## Crystals of space group Pm: volume per atom, Poisson's ratio and Debye temperature

Below are PET-OMat-S results for 10 crystals of space group Pm. The calculations were run in UPET 0.3.1 and give the volume per atom, Poisson's ratio and Debye temperature of each crystal.

```
crystal        volume per atom (Å³)  Poisson's ratio  elastic Debye temperature (K)
Ni3Cu2AuSn2                   14.42           0.3862                            245
Pd3Pt3Si2Ge                   15.00           0.3717                            272
Al2NiCu4Ag                    12.99           0.3577                            334
Nb3IrSi4                      15.20           0.3620                            361
V3Ni4Si                       11.84           0.3785                            388
TiTaSiGe                      15.78           0.2964                            389
Zr2Hf4TiIrSi8                 16.61           0.2805                            392
Ta2WMoP4                      15.46           0.2840                            392
Co2Ni2Si3Ge                   12.31           0.3190                            464
Al3Ga5C6                      12.25           0.2211                            637
```

The Poisson's ratio of Ni3Cu2AuSn2 is the highest in this set, at 0.3862. At the other end, Al3Ga5C6 has a Poisson's ratio of 0.2211. Crystals with a higher Poisson's ratio tend to have a lower Debye temperature. The trend is not strict. Compare V3Ni4Si with Al2NiCu4Ag. The Poisson's ratio is 0.3785 for V3Ni4Si and 0.3577 for Al2NiCu4Ag. The Debye temperature, however, is 388 K for V3Ni4Si and 334 K for Al2NiCu4Ag, so that of V3Ni4Si is higher. 4 crystals in the table contain nickel. Their mean Poisson's ratio is 0.3604. The remaining crystals average 0.3026.